**Table of band gap and electronic permittivity for crystals that contain titanium**

The 6 crystals that contain titanium below are listed with their band gap and electronic permittivity, computed by PBE in Quantum ESPRESSO 7.5. Crystal structures were relaxed beforehand with LDA.

| crystal | structure | band gap (eV) | electronic relative permittivity |
|---|---|---|---|
| TiO2 | P4_2/mnm | 1.930 | 7.732 |
| PbTiO3 | P4mm | 1.622 | 7.398 |
| BaTiO3 | P4mm | 1.914 | 6.350 |
| SrTiO3 | P4mm | 1.952 | 6.184 |
| CaTiO3 | P4mm | 2.259 | 5.531 |
| TiO2 | Fd-3m | 3.435 | 3.172 |

The electronic permittivity ranges from 3.172 for TiO2 (Fd-3m) to 7.732 for TiO2 (P4_2/mnm). Crystals with a larger band gap tend to have a lower electronic permittivity. An exception is TiO2 (P4_2/mnm): its band gap is larger than that of PbTiO3 (1.930 eV against 1.622 eV), yet its electronic permittivity is higher (7.732 against 7.398).